Here are 9 antimony-doped crystals that contain oxygen with their distance to the site's neighbours and substitution energy. The values come from PBE calculations run in VASP.

```
crystal   crystal structure                      defect  mean distance to neighbours (Å)  substitution energy (eV)
MnO               rock salt  Sb-doped, cell of 32 atoms                             2.31                       2.3
MgZn2O3              Cmc2_1  Sb-doped, cell of 24 atoms                             2.22                       5.2
MgZnCdO3               Imm2  Sb-doped, cell of 30 atoms                             2.16                       1.1
Ga2CoO4              spinel  Sb-doped, cell of 28 atoms                             2.15                       1.7
TiMnO3                  R-3  Sb-doped, cell of 40 atoms                             2.15                       6.3
HfSnO4                 Cmmm  Sb-doped, cell of 24 atoms                             2.12                       7.3
SnO2               P4_2/mnm  Sb-doped, cell of 24 atoms                             2.07                       1.1
TiSnO4                I-4m2  Sb-doped, cell of 30 atoms                             2.02                       1.5
TiCrO4                 Cmmm  Sb-doped, cell of 24 atoms                             2.00                       4.6
```

As far as this table goes, the distance to the site's neighbours doesn't follow the substitution energy in any consistent way. For the 3 crystals that contain titanium, the mean distance to the site's neighbours is 2.06 Å. For all the others it is 2.17 Å. Note on the defects: they are neutral, and the reference for added or removed atoms is the pure elements.